### Aluminium-doped crystals: substitution energy, change in volume per atom and distance to the site's neighbours

Below are the substitution energy, change in volume per atom and distance to the site's neighbours for 8 aluminium-doped crystals, calculated with LDA as implemented in VASP 6.6.1.

| crystal | crystal structure | defect | substitution energy (eV) | change in volume (%) | mean distance to neighbours (Å) |
|---|---|---|---|---|---|
| Mg5CdTe6 | C2 | Al-doped, cell of 36 atoms | 1.3 | -0.3 | 2.8634 |
| Si3N4 | P6_3/m | Al-doped, cell of 28 atoms | 1.5 | 1.6 | 1.8233 |
| SiGe | Pm | Al-doped, cell of 32 atoms | 0.5 | 0.7 | 2.4281 |
| Si11Ge | P3m1 | Al-doped, cell of 48 atoms | 0.7 | 0.3 | 2.4025 |
| LaNiBN | P4/nmm | Al-doped, cell of 32 atoms | 0.9 | 1.5 | 2.1838 |
| SiC | zinc blende | Al-doped, cell of 54 atoms | 1.8 | 0.6 | 1.9665 |
| SiO2 | P4_2/mnm | Al-doped, cell of 24 atoms | 1.1 | 1.7 | 1.8450 |
| Ge3N4 | Fd-3m | Al-doped, cell of 28 atoms | -0.9 | 0.3 | 1.8970 |

Of all the entries, Al-doped Mg5CdTe6 shows the largest distance to the site's neighbours (2.8634 Å) and Al-doped Si3N4 the smallest (1.8233 Å). The change in volume per atom and the distance to the site's neighbours broadly run against each other here: where the first is larger, the second is usually smaller.

One pair that goes against the trend is Al-doped SiGe and Al-doped Ge3N4. The change in volume per atom is 0.7 % for Al-doped SiGe and 0.3 % for Al-doped Ge3N4, while the distance to the site's neighbours is 2.4281 Å and 1.8970 Å, so the distance to the site's neighbours of Al-doped SiGe is larger despite its larger change in volume per atom. Taking only the 3 crystals that contain nitrogen, the average distance to the site's neighbours is 1.9680 Å, compared with 2.3011 Å for those that do not.